**Crystals of two elements and their calculated minimum direct gap, formation energy and volume per atom**

The following table reports calculated minimum direct gap, formation energy and volume per atom for 16 crystals of two elements. The calculations were made with PBEsol, and SIESTA was used throughout.

| crystal | structure | minimum direct gap (eV) | formation energy (eV/atom) | volume per atom (Å³) |
|---|---|---|---|---|
| Al2O3 | R-3c | 6.040 | −3.1111 | 8.617 |
| SiO2 | P6_3/mmc | 6.058 | −2.7615 | 17.403 |
| MgO | Pm-3n | 2.831 | −2.6071 | 14.758 |
| SnF3 | Fm-3m | 3.073 | −2.3479 | 21.025 |
| Hf3N4 | C2/m | 0.906 | −2.0391 | 12.923 |
| MgS | NiAs type | 3.453 | −1.5858 | 17.817 |
| Bi2O3 | P2_1/c | 2.177 | −1.2096 | 16.403 |
| KS | P-62m | 1.716 | −1.0733 | 29.699 |
| ZnS | P3m1 | 2.400 | −0.9071 | 19.122 |
| Ba2Si | antifluorite | 0.825 | −0.3665 | 40.685 |
| MgH2 | Pbcn | 3.570 | −0.2607 | 9.928 |
| GaP | Pa-3 | 0.247 | −0.2534 | 18.720 |
| WS3 | P4/mbm | 1.102 | −0.2397 | 30.417 |
| CdAs2 | I4_122 | 0.881 | −0.0244 | 24.954 |
| SiGe | Pmma | 0.557 | 0.0140 | 21.657 |
| SnC | wurtzite | 1.031 | 0.8172 | 16.196 |

Crystals with a higher formation energy tend, on the whole, to have a smaller minimum direct gap. An exception is found in MgH2 and Hf3N4. The formation energy of MgH2 is higher (−0.2607 eV/atom against −2.0391 eV/atom), but its minimum direct gap, at 3.570 eV, is larger than that of Hf3N4, at 0.906 eV. The same irregularity appears in the comparison of SnC with GaP. Here the formation energy of SnC (0.8172 eV/atom) is higher than that of GaP (−0.2534 eV/atom), and yet the minimum direct gap of SnC is larger, 1.031 eV against 0.247 eV. Of the crystals listed, 4 contain oxygen. Their mean minimum direct gap is 4.277 eV, compared with 1.647 eV for the others.